Work function, net spin moment per atom and density of states near the Fermi level across films with (100) faces that contain palladium

Each row is one of 12 films with (100) faces that contain palladium, with its work function, net spin moment per atom and density of states near the Fermi level as calculated with PBE in VASP.

```
crystal        crystal structure                    film  work function (eV)  net moment per atom (μB)  DOS within 0.2 eV of the Fermi level (states/eV per atom)
NiPdPt2(100)                   –  9 Å, Ni at the surface                5.36                      0.51                                                      1.833
Ni3Pd(100)                  Pmmn                   6.3 Å                5.08                      0.63                                                      2.072
Ni2PdPt(100)                   –  9 Å, Pd at the surface                5.04                      0.54                                                      1.533
FePd3(100)                  Pmmn                   6.7 Å                4.98                      1.03                                                      0.994
Pd2Pt2Ru(100)                  –  8 Å, Ru at the surface                4.93                      0.37                                                      1.554
CoPd(100)                   C2/m                  13.1 Å                4.87                      1.12                                                      1.265
Fe3Co2Pd(100)               Cmmm                   8.0 Å                4.67                      2.09                                                      0.916
Co6Pd(100)                  C2/m                  12.6 Å                4.62                      1.53                                                      1.143
NiPd(100)                   Pmmn                   6.7 Å                4.51                      0.53                                                      1.797
MnFeNiPd(100)               Ama2                   6.5 Å                4.51                      2.00                                                      0.889
Fe2Ni2Pd(100)                  –  7 Å, Pd at the surface                4.47                      1.47                                                      1.050
CoNiPd(100)                 I4mm                   6.6 Å                4.45                      1.02                                                      1.179
```

Broadly, crystals with a higher density of states near the Fermi level have a smaller net spin moment per atom, though not every pair follows this. Take Ni3Pd(100) and Pd2Pt2Ru(100), though. The density of states near the Fermi level of Ni3Pd(100) is higher, 2.072 states/eV per atom to 1.554 states/eV per atom, but its net spin moment per atom, at 0.63 μB, is larger than the 0.37 μB of Pd2Pt2Ru(100).